Using Quantum ESPRESSO with WC, I obtained electron affinity, ionisation energy and minimum direct gap for 12 films with (100) faces. These are listed in the table. The geometries had been relaxed with PBEsol before I ran these calculations.

| crystal | crystal structure | film | electron affinity (eV) | ionisation energy (eV) | minimum direct gap (eV) |
|---|---|---|---|---|---|
| YPO4(100) | – | 10 Å, O at the surface | 2.3 | 7.278 | 5.192 |
| KIO3(100) | P2_1/m | 8.3 Å | 2.8 | 6.286 | 3.634 |
| HfTiO4(100) | C2/m | 12.1 Å | 4.3 | 7.400 | 3.174 |
| ZrTiO4(100) | C2/m | 12.1 Å | 4.3 | 7.362 | 3.157 |
| La2Si3N4O3(100) | P-42_1m | 3.9 Å | 1.8 | 4.506 | 2.701 |
| TiO2(100) | Pbcn | 11.3 Å | 5.3 | 7.760 | 2.500 |
| Y3P3Se2O10(100) | – | 10 Å, Se at the surface | 2.7 | 4.577 | 1.887 |
| Si5Ge(100) | I-4m2 | 7.7 Å, H-capped | 3.6 | 4.665 | 1.075 |
| La2Zn2SbAsO2(100) | – | 8 Å, As at the surface | 2.2 | 2.891 | 0.734 |
| La2Zn2SbPO2(100) | – | 8 Å, P at the surface | 2.2 | 2.792 | 0.602 |
| LaZnSbO(100) | – | 8 Å, Sb at the surface | 2.5 | 2.980 | 0.508 |
| La2Zn2BiSbO2(100) | – | 8 Å, Bi at the surface | 2.6 | 2.813 | 0.236 |

The highest ionisation energy in the table belongs to TiO2(100) (7.760 eV), the lowest to La2Zn2SbPO2(100) (2.792 eV). Crystals with a larger electron affinity mostly have a higher ionisation energy as well. This does not hold for Y3P3Se2O10(100) and YPO4(100). Although Y3P3Se2O10(100) has the larger electron affinity (2.7 eV against 2.3 eV), its ionisation energy of 4.577 eV is lower than that of YPO4(100), 7.278 eV. Likewise, La2Zn2BiSbO2(100) does not follow the tendency when compared with La2Si3N4O3(100). With 2.6 eV it has the larger electron affinity (against 1.8 eV for La2Si3N4O3(100)), while its ionisation energy is lower than that of La2Si3N4O3(100), at 2.813 eV versus 4.506 eV.